Crystals that contain copper: formation energy and density

For 11 crystals that contain copper, the formation energy and density were calculated with rev-vdW-DF2 using VASP, and the results are given below. The column for the mean atomic mass is derived from the chemical formula of each crystal.

```
crystal,structure,formation energy (eV/atom),density (g/cm³),mean atomic mass (u)
Cu2SeI2,Pmmm,-0.1731,5.0,92
Cu2ICl,Amm2,-0.1894,5.8,72
CuSnS2,P4mm,-0.2900,5.1,62
TlCu2S2,I4/mmm,-0.3461,6.9,79
In3Cu5O4,Cm,-0.5407,6.2,61
TiZnCu2S4,I-42m,-0.8453,4.0,46
Cu2SO4,P2/c,-0.8932,4.1,32
CuSn3O4,I4mm,-1.1970,5.8,60
MgCuO2,P4/nmm,-1.5006,3.8,30
HfCu2SnO4,Cm,-1.6482,7.4,61
ZrCuGe2O5,P3m1,-1.6603,4.7,42
```

The mean atomic mass and the formation energy largely increase together: the higher the formation energy, the higher the mean atomic mass in most cases. An exception to this tendency is Cu2SO4: its formation energy is higher than that of HfCu2SnO4 (−0.8932 eV/atom against −1.6482 eV/atom), yet its mean atomic mass is lower (32 u against 61 u). The average formation energy differs between the 6 crystals that contain oxygen (−1.2400 eV/atom) and the rest of the table (−0.3688 eV/atom).